Table of density of states near the Fermi level and work function for films that contain silicon

Listed here are 8 films that contain silicon with their density of states near the Fermi level and work function, as calculated with RPBE in SIESTA 5.4.2. The structures used here had been relaxed beforehand with LDA, not with the method of the calculations themselves.

| crystal | crystal structure | film | DOS within 0.2 eV of the Fermi level (states/eV per atom) | work function (eV) |
|---|---|---|---|---|
| Nb2V3Si10(001) | – | 10 Å, Nb at the surface | 0.63 | 3.40 |
| NiPdSiGe(010) | Pmc2_1 | 17.7 Å | 0.37 | 3.98 |
| Ni2SiGe(100) | P2_1 | 9.1 Å | 0.36 | 4.35 |
| VSi2(001) | – | 10 Å, V at the surface | 0.77 | 3.96 |
| NiIr2Si6(100) | Immm | 3.9 Å | 0.53 | 4.53 |
| Hf2V3Si10(001) | – | 10 Å, Hf at the surface | 0.60 | 2.61 |
| Ta2V3Si10(001) | – | 10 Å, Ta at the surface | 0.63 | 3.58 |
| TiTaSi4(010) | P2_1/m | 3.6 Å | 0.56 | 4.09 |

A higher density of states near the Fermi level mostly goes with a smaller work function in this table. Compare VSi2(001) and Hf2V3Si10(001). Although the density of states near the Fermi level of VSi2(001) (0.77 states/eV per atom) is higher than that of Hf2V3Si10(001) (0.60 states/eV per atom), the work function of VSi2(001) (3.96 eV) is larger than that of Hf2V3Si10(001) (2.61 eV).